Point defects in crystals that contain chlorine: change in volume per atom and substitution energy

For 9 point defects in crystals that contain chlorine, the change in volume per atom and substitution energy below were calculated with PET-MAD-S 1.6 using UPET.

| crystal | crystal structure | defect | change in volume (%) | substitution energy (eV) |
|---|---|---|---|---|
| Mg2MoN2Cl | P-6m2 | Bi-doped, cell of 24 atoms | 6.78 | 3.753 |
| K3BaSe2Cl | P4/mmm | Te-doped, cell of 28 atoms | 2.09 | 2.518 |
| NaLiAg2Cl4 | Pmm2 | Cd-doped, cell of 32 atoms | 1.20 | 2.603 |
| Rb2SbCl6 | Fm-3m | S-doped, cell of 36 atoms | 0.55 | 1.563 |
| Cu4BrCl3 | P3m1 | S-doped, cell of 32 atoms | 0.10 | 0.260 |
| Mg2SnPCl3 | P4/mmm | Sb-doped, cell of 28 atoms | 0.03 | 1.419 |
| CuCl | zinc blende | S-doped, cell of 32 atoms | −0.07 | 0.174 |
| K4BrCl3 | R-3m | Sr-doped, +1% biaxial strain in the (0001) plane, cell of 32 atoms | −0.50 | −0.498 |
| Mg2AsCl | P3m1 | S-doped, −1.2% biaxial strain in the (0001) plane, cell of 36 atoms | −0.68 | −1.196 |

- Crystals with a larger change in volume per atom mostly have a higher substitution energy.
- Against this, Te-doped K3BaSe2Cl has a larger change in volume per atom than Cd-doped NaLiAg2Cl4 (2.09 % against 1.20 %) but a lower substitution energy (2.518 eV against 2.603 eV).
- The largest change in volume per atom belongs to Bi-doped Mg2MoN2Cl (6.78 %), the smallest change in volume per atom to S-doped Mg2AsCl (−0.68 %).

Only neutral defects are considered, and atoms are exchanged with the pure elements in computing their energies.